Below are calculated values for 6 films with (0001) faces. The table gives the maximum atomic orbital moment and maximum atomic spin moment, computed with PBEsol+SOC in VASP. The crystal structures were relaxed beforehand with another method, PBEsol.

\begin{tabular}{lrrrr}
\hline
crystal & crystal structure & film & max. orbital moment of an atom (μB) & max. spin moment of an atom (μB) \\
\hline
Co3Ir2(0001) & – & 10 Å, Ir at the surface & 0.07 & 1.64 \\
FeCoNi(0001) & – & 12 Å, Fe at the surface & 0.08 & 2.35 \\
CoNiPt(0001) & – & 12 Å, Pt at the surface & 0.08 & 1.77 \\
CoNiCu(0001) & – & 12 Å, Cu at the surface & 0.07 & 1.59 \\
Co(0001) & – & 10 Å, Co at the surface & 0.08 & 1.66 \\
CoNi2(0001) & P-3m1 & 6.0 Å & 0.07 & 1.76 \\
\hline
\end{tabular}

In general, a larger maximum atomic spin moment goes with a larger maximum atomic orbital moment. Compare CoNi2(0001) with Co(0001). The maximum atomic spin moment is 1.76 μB for CoNi2(0001) and 1.66 μB for Co(0001). The maximum atomic orbital moment is 0.07 μB for CoNi2(0001) and 0.08 μB for Co(0001), so it is smaller for the crystal with the larger maximum atomic spin moment. The largest maximum atomic spin moment belongs to FeCoNi(0001), at 2.35 μB. The smallest belongs to CoNiCu(0001), at 1.59 μB.